The band gaps of crystals of space group Pmn2_1 that contain lead

We calculated the band gaps of 6 crystals of space group Pmn2_1 that contain lead with r2SCAN, using VASP 6.6.1, and collect the results here. Structure relaxation had been done separately, with PBE. Note that the mean atomic mass comes from the formula alone, not from the calculations. One caution: calculations of this type do not show which of these crystals can be made, and some of them exist only on paper.

```
crystal,mean atomic mass (u),band gap (eV)
MgPbF4,51,4.973
Sc2HfPbO6,57,3.574
Sc2ZrPbO6,48,3.474
CsTlPb2Br6,123,3.194
Cs2SnPbI6,135,2.481
SrCa2MgPb2,101,0.000
```

In this table, MgPbF4 has the largest band gap, at 4.973 eV, and SrCa2MgPb2 the smallest, at 0.000 eV. In general, crystals with a larger band gap have a lower mean atomic mass, although the relation is only approximate. Compare MgPbF4 and Sc2ZrPbO6. The band gap is larger for MgPbF4 (4.973 eV against 3.474 eV), but the mean atomic mass of MgPbF4 is higher (51 u against 48 u), contrary to the trend.